### Results: densities of states near the Fermi level of crystals that contain arsenic

The table below lists the densities of states near the Fermi level of 11 crystals that contain arsenic, as calculated with SCAN in GPAW. Prior to these calculations, the structures had been relaxed using r2SCAN. The column of mean atomic mass is given for reference and follows from the formula alone.

```
crystal	DOS within 0.2 eV of the Fermi level (states/eV per atom)	mean atomic mass (u)
WAs (I4_1md)	0.59	129
TaAs (rock salt)	0.75	128
SrHg2As2 (P-3m1)	0.07	128
GaInSbAs (R3m)	0.09	95
InAs (rock salt)	0.55	95
RuAs (Pnma)	0.65	88
MoAs (I4_1md)	0.64	85
GaAs (rock salt)	0.52	72
Zn3As2 (Pn-3m)	0.15	69
NaCuAs (P6_3/mmc)	0.66	54
Cu3AsS4 (P-43m)	0.29	49
```

Within this set, the mean atomic mass cannot be inferred from the density of states near the Fermi level in any clear way. The lowest density of states near the Fermi level was calculated for SrHg2As2, 0.07 states/eV per atom, whereas TaAs reaches the highest density of states near the Fermi level in the set, 0.75 states/eV per atom.